Crystals that contain silver: computed volume per atom and net spin moment per atom

For 7 crystals that contain silver, the volume per atom and net spin moment per atom were calculated with PBE using VASP 6.6.1, and the results are collected in the following table. As for the mean atomic mass, it follows from the formula rather than from the calculations.

\begin{tabular}{lrrrr}
\hline
crystal & structure & volume per atom (Å³) & mean atomic mass (u) & net moment per atom (μB) \\
\hline
DyAgS2 & R-3m & 21.4 & 84 & 1.249 \\
CoAg2Sn & Pmm2 & 17.5 & 98 & 0.369 \\
CoAg2Sn & Pm & 17.4 & 98 & 0.362 \\
TiAg2PbO4 & I-4m2 & 14.4 & 67 & 0.020 \\
Fe6AgGe4 & R-3m & 13.3 & 67 & 0.000 \\
Ca5Ni2Ag & I4/mcm & 26.5 & 53 & 0.000 \\
Mn2CuAgAs2 & P2\_1/m & 16.1 & 72 & 0.000 \\
\hline
\end{tabular}

Where the mean atomic mass is higher, the net spin moment per atom is mostly larger too. Against this trend, CoAg2Sn (Pm) has a higher mean atomic mass than DyAgS2 (98 u and 84 u), but a net spin moment per atom that is smaller, 0.362 μB as opposed to 1.249 μB.